This table lists the surface energy and mean nearest-neighbour distance of 13 films that contain iron, calculated with PET-OMat-S in UPET 0.3.1.

| crystal | crystal structure | film | surface energy (J/m²) | mean nearest-neighbour distance (Å) |
|---|---|---|---|---|
| Fe2Co(001) | Fmmm | 5.9 Å | 2.540 | 2.428 |
| FeCo4(001) | Immm | 12.6 Å | 2.417 | 2.422 |
| Fe3Co2(010) | Fmmm | 3.9 Å | 2.354 | 2.392 |
| FeNi6(100) | C2/m | 4.1 Å | 2.324 | 2.401 |
| V2FePd(110) | P4/mmm | 5.7 Å | 2.293 | 2.447 |
| FeB(110) | I4_1/amd | 4.1 Å | 2.143 | 1.903 |
| FeNi3(100) | Pmmn | 6.1 Å | 2.078 | 2.467 |
| Fe2Ni(100) | C2/m | 18.4 Å | 2.060 | 2.482 |
| GaFe2Co3(110) | P4/mmm | 4.0 Å | 1.903 | 2.373 |
| AlGaFe3(10-11) | R-3m | 4.2 Å | 1.709 | 2.423 |
| FeN(110) | zinc blende | 6.0 Å | 1.377 | 1.766 |
| Al5FeCu4(010) | C2/m | 4.0 Å | 1.360 | 2.481 |
| FeNiAs4(11-20) | R-3m | 4.1 Å | 0.497 | 2.398 |

The mean nearest-neighbour distance doesn't follow the surface energy in any obvious pattern across this table. With a surface energy of 1.377 J/m² for FeN(110) and 1.360 J/m² for Al5FeCu4(010), the two are almost level, yet their values of mean nearest-neighbour distance differ clearly, at 1.766 Å and 2.481 Å. The largest mean nearest-neighbour distance in the table belongs to Fe2Ni(100), at 2.482 Å, and the smallest mean nearest-neighbour distance belongs to FeN(110), at 1.766 Å.